Exercise: band gaps of crystals that contain tin

Below are 9 crystals that contain tin. Their band gaps were computed at the MS2 level with GPAW. The crystal structures were relaxed beforehand with r2SCAN. One column is not a calculated result. The mean atomic mass follows from the formula of each crystal.

```
crystal             band gap (eV)  mean atomic mass (u)
SiSn (rock salt)             0.00                  73.4
Cs2SnPbBr6 (Fm-3m)           1.08                 107.1
AgAuSn8 (C222)               0.00                 125.5
K2SnPbF6 (P4/mmm)            1.99                  51.8
HfSnC2 (P-4m2)               0.82                  80.3
TiSi2SnO8 (P3m1)             3.92                  29.2
TiSn3O8 (P3m1)               2.84                  44.3
GeSn (Amm2)                  0.00                  95.7
Ba2TiSnO6 (P4/mmm)           2.21                  53.7
```

Of the crystals in the table, 3 contain oxygen. Their average band gap is 2.99 eV. For the remaining crystals the average is 0.65 eV. There is a general trend between the mean atomic mass and the band gap. It is not strict, but a higher mean atomic mass mostly means a smaller band gap. An example against the trend is Cs2SnPbBr6 compared with SiSn. With 107.1 u against 73.4 u, Cs2SnPbBr6 has the higher mean atomic mass. Its band gap, however, is larger: 1.08 eV against 0.00 eV.